**Summary of change in volume per atom and distance to the site's neighbours for point defects in crystals that contain indium**

Listed below are 13 point defects in crystals that contain indium together with their change in volume per atom and distance to the site's neighbours. Each value comes from a calculation with GFN1-xTB in tblite 0.8.0.

```
crystal     crystal structure                                                                defect  change in volume (%)  mean distance to neighbours (Å)
In2AsP                    R3m                                            Pb-doped, cell of 28 atoms                   1.3                           2.7147
InAs              zinc blende                                            Ge-doped, cell of 32 atoms                  -0.6                           2.4003
In4SbP3                 P-43m                                            As-doped, cell of 32 atoms                   0.4                           2.6447
Al5InP6                    Cm                                            Sn-doped, cell of 24 atoms                  -0.9                           2.6399
In5As2P3                 Imm2                                            Sn-doped, cell of 30 atoms                  -0.3                           2.5576
AlGa2In3P6               P31m                                            Hg-doped, cell of 36 atoms                  -0.2                           2.5839
In4SbAs3                P-43m                                            Se-doped, cell of 32 atoms                  -0.7                           2.6783
In6SbAs2P3               P3m1                                            Te-doped, cell of 36 atoms                   1.7                           2.8491
AlGa2In2P5              I-4m2                                            As-doped, cell of 50 atoms                   0.2                           2.6146
GaInP2                 Pmn2_1  Pb-doped, −2.25% biaxial strain in the (001) plane, cell of 32 atoms                   1.9                           2.6331
In4As3P                 P-42m                      16.7% S, +1.6% biaxial strain in the (001) plane                   0.4                           2.6246
AlGa4InAs6               P3m1                                                               16.7% S                   2.1                           2.5317
AlInP2                    R3m                                            Hg-doped, cell of 28 atoms                  -0.4                           2.5996
```

No consistent pattern links the change in volume per atom to the distance to the site's neighbours here.